## Worked example: effective hole mass, maximum zone-centre phonon frequency without LO shift, effective electron mass and minimum optical phonon frequency of crystals that contain gallium

For this exercise we calculated the effective hole mass, maximum zone-centre phonon frequency without LO shift, effective electron mass and minimum optical phonon frequency of 11 crystals that contain gallium with r2SCAN, using VASP, and collected the results in the table.

| crystal | structure | hole mass (mₑ) | max. phonon at Γ, no LO shift (cm⁻¹) | electron mass (mₑ) | min. optical phonon at Γ (cm⁻¹) |
|---|---|---|---|---|---|
| GaIn4AsP4 | R3m | 0.167 | 360.14 | 0.075 | 38.17 |
| Ga3InAs4 | Amm2 | 0.080 | 256.38 | 0.033 | 45.23 |
| AlGaInAs3 | P3m1 | 0.140 | 361.08 | 0.056 | 50.31 |
| Al3Ga2As3P2 | R3m | 0.245 | 443.90 | 0.350 | 53.93 |
| Ga4SbAs3 | Pmm2 | 0.086 | 265.78 | 0.037 | 58.53 |
| YAl2GaN4 | P3m1 | 0.874 | 812.59 | 0.249 | 61.42 |
| SrTiGaIr | F-43m | 0.484 | 216.97 | 0.941 | 116.17 |
| GaBAs2 | P-4m2 | 0.172 | 614.79 | 0.250 | 123.96 |
| AlGaB2N4 | R3m | 0.637 | 1161.87 | 0.414 | 139.63 |
| ScAl2GaN4 | P2/m | 0.544 | 741.65 | 0.310 | 157.38 |
| GaAlN2 | R3m | 0.530 | 728.12 | 0.237 | 186.53 |

In most cases, the crystal with the higher maximum zone-centre phonon frequency without LO shift also has the larger effective hole mass. AlGaInAs3 and SrTiGaIr go against this. The maximum zone-centre phonon frequency without LO shift is higher for AlGaInAs3 (361.08 cm⁻¹) than for SrTiGaIr (216.97 cm⁻¹), whereas the effective hole mass of AlGaInAs3, 0.140 mₑ, is smaller than that of SrTiGaIr, 0.484 mₑ. The effective hole mass ranges from 0.080 mₑ for Ga3InAs4 to 0.874 mₑ for YAl2GaN4.